Calculated values (PET-OMat-S+D3(BJ), UPET 0.3.1) of the change in volume per atom and distance to the site's neighbours are listed for 15 point defects in crystals that contain oxygen.

| crystal | crystal structure | defect | change in volume (%) | mean distance to neighbours (Å) |
|---|---|---|---|---|
| SrSnO3 | R-3 | Al-doped, cell of 30 atoms | -2.2 | 1.99 |
| ScZnAlO4 | R3m | Ag-doped, cell of 28 atoms | 2.1 | 2.20 |
| ZnCdSn2O6 | R3 | In-doped, cell of 40 atoms | 0.6 | 2.19 |
| LaCO | C2/m | Y-doped, cell of 24 atoms | -2.3 | 2.31 |
| Zr3HfO8 | Pmm2 | Sc-doped, cell of 24 atoms | -0.2 | 2.10 |
| HfTiO4 | I-4m2 | Nb-doped, cell of 30 atoms | -0.2 | 2.01 |
| NaAlO2 | R-3m | Pb-doped, +1.2% biaxial strain in the (0001) plane, cell of 28 atoms | 2.3 | 2.24 |
| ZnAg2SiO4 | Pc | As-doped, cell of 32 atoms | 2.9 | 2.35 |
| LaBiTe2O | P4/nmm | As-doped, cell of 30 atoms | -0.7 | 2.60 |
| La2SeO2 | P-3m1 | S-doped, cell of 30 atoms | -0.8 | 3.06 |
| AlGaIn2O6 | R3 | Ge-doped, cell of 40 atoms | 0.1 | 1.97 |
| Ba3HfTi2O9 | Pmm2 | Pb-doped, cell of 30 atoms | -0.4 | 2.92 |
| ZnAl2O4 | spinel | 25% Ga | 1.1 | 1.96 |
| SiSn6O8 | F-43m | Pb-doped, cell of 30 atoms | 1.0 | 2.25 |
| GdNbO4 | C2/c | 12.5% N | 0.6 | 1.99 |

Range of the distance to the site's neighbours: from 1.96 Å for ZnAl2O4 with 25% Ga to 3.06 Å for S-doped La2SeO2. No clear link between change in volume per atom and distance to the site's neighbours is visible here.